**Table of gap between filled and empty levels, distance to the site's neighbours and change in volume per atom for tellurium-doped crystals that contain selenium**

For 8 tellurium-doped crystals that contain selenium, the table gives the gap between filled and empty levels, distance to the site's neighbours and change in volume per atom as calculated with PBEsol in Quantum ESPRESSO.

| crystal | crystal structure | defect | gap between filled and empty levels (eV) | mean distance to neighbours (Å) | change in volume (%) |
|---|---|---|---|---|---|
| Cd6SeS5 | Cm | Te-doped, cell of 24 atoms | 0.8 | 2.7593 | 2.788 |
| Zn3HgSe2S2 | Pmm2 | Te-doped, cell of 32 atoms | 0.6 | 2.5896 | 2.456 |
| RbKSe3 | P1 | Te-doped, cell of 30 atoms | 0.6 | 2.6327 | 1.628 |
| CsMo3Se3 | P6_3/m | Te-doped, cell of 28 atoms | 0.0 | 2.8306 | 1.494 |
| CdSe | zinc blende | Te-doped, cell of 32 atoms | 0.4 | 2.7832 | 1.327 |
| Cd3SeS2 | P3m1 | Te-doped, cell of 36 atoms | 0.4 | 2.7623 | 1.173 |
| Cd2SeS | P3m1 | Te-doped, cell of 36 atoms | 0.3 | 2.7633 | 1.155 |
| CdHgSeS | P3m1 | Te-doped, cell of 36 atoms | 0.0 | 2.7789 | 1.133 |

On the whole, the distance to the site's neighbours is smaller where the gap between filled and empty levels is larger. Against this tendency, Te-doped Cd6SeS5 has a larger gap between filled and empty levels than Te-doped Zn3HgSe2S2 (0.8 eV against 0.6 eV) and still a larger distance to the site's neighbours (2.7593 Å against 2.5896 Å).

Looking at the distance to the site's neighbours column, the largest value belongs to Te-doped CsMo3Se3 (2.8306 Å) and the smallest to Te-doped Zn3HgSe2S2 (2.5896 Å). For the 5 crystals that contain cadmium, the distance to the site's neighbours averages 2.7694 Å. The other crystals average 2.6843 Å.